## Maximum gap near the Fermi level and distance to the site's neighbours of point defects in crystals that contain oxygen

Calculated maximum gap near the Fermi level and distance to the site's neighbours for 18 point defects in crystals that contain oxygen follow. Method: r2SCAN, program: VASP.

```
crystal     crystal structure                                          defect  max. gap near the Fermi level (eV)  mean distance to neighbours (Å)
YAuO2                P6_3/mmc                      Al-doped, cell of 32 atoms                                2.20                            1.990
AlBiO3                    R3c                      Ge-doped, cell of 40 atoms                                3.19                            1.904
YAlO3                     R32                                         8.33% N                                2.64                            2.105
ScFeBi2O6                  R3                                        16.7% Cl                                1.60                            2.903
Rb2MoO4                  C2/m                      Cl-doped, cell of 28 atoms                                3.13                            2.375
Al4CdO7                  C2/c                                        12.5% Hg                                2.51                            2.203
Sc2Si2O7                 C2/m                       Y-doped, cell of 33 atoms                                5.06                            2.293
HfGe3O8                  Cmmm                                         12.5% N                                2.23                            1.970
MgZnO2                     Cm                       Y-doped, cell of 36 atoms                                2.57                            2.141
MgZn2O3                  P3m1                                         16.7% N                                0.25                            2.023
Li2O                     R-3m  12.5% N, +2% biaxial strain in the (111) plane                                4.05                            2.050
MgHfIn2O6               P-3m1                      Bi-doped, cell of 40 atoms                                1.03                            2.418
MgZn3O4                    Pm                                           25% N                                1.43                            1.982
InCuO2                   R-3m                      Zn-doped, cell of 28 atoms                                0.77                            2.141
AlInO3                    R3m                                        14.3% Ge                                2.68                            1.978
TiNbSbO6                  P-1                                         8.33% N                                1.14                            2.084
MgZnSn4O10               Amm2                                           10% N                                1.08                            2.218
ZrO2                 P4_2/nmc                                          25% Ag                                2.48                            2.028
```

Within these crystals, maximum gap near the Fermi level says little about distance to the site's neighbours. Ge-doped AlBiO3 and Cl-doped Rb2MoO4 have nearly the same maximum gap near the Fermi level (3.19 eV, 3.13 eV) but clearly different distance to the site's neighbours (1.904 Å, 2.375 Å). Of all entries, ScFeBi2O6 with 16.7% Cl shows the largest distance to the site's neighbours (2.903 Å) and Ge-doped AlBiO3 the smallest (1.904 Å).